A comparison of band gaps across crystals of two elements

This table collects calculated band gaps for 9 crystals of two elements. The calculations were carried out in VASP 6.6.1 with HSEsol. The geometries come from an earlier relaxation with PBEsol. Unlike the other columns, the mean atomic mass comes straight from the formula rather than from the calculations.

| crystal | structure | band gap (eV) | mean atomic mass (u) |
|---|---|---|---|
| TiO2 | P4_2/nmc | 3.92 | 26.62 |
| SrH2 | fluorite | 1.46 | 29.88 |
| NiP2 | C2/c | 1.02 | 40.21 |
| CoSi | P2_13 | 0.00 | 43.51 |
| Gd2O3 | P-4m2 | 2.61 | 72.50 |
| ZrSe2 | P4_2/nmc | 1.11 | 83.06 |
| WSe3 | P6/mmm | 0.00 | 105.19 |
| ReTe2 | Pa-3 | 0.00 | 147.14 |
| IrTe2 | Pnnm | 0.00 | 149.14 |

The data suggest that the mean atomic mass tends to decrease as the band gap increases, even if not every crystal follows this. One exception concerns Gd2O3 and NiP2. The band gap is larger for Gd2O3 (2.61 eV) than for NiP2 (1.02 eV), while the mean atomic mass of Gd2O3, at 72.50 u, is higher than that of NiP2, at 40.21 u. A further exception is found with ZrSe2 and CoSi. Here ZrSe2 has the larger band gap (1.11 eV against 0.00 eV), yet its mean atomic mass is higher than that of CoSi (83.06 u against 43.51 u).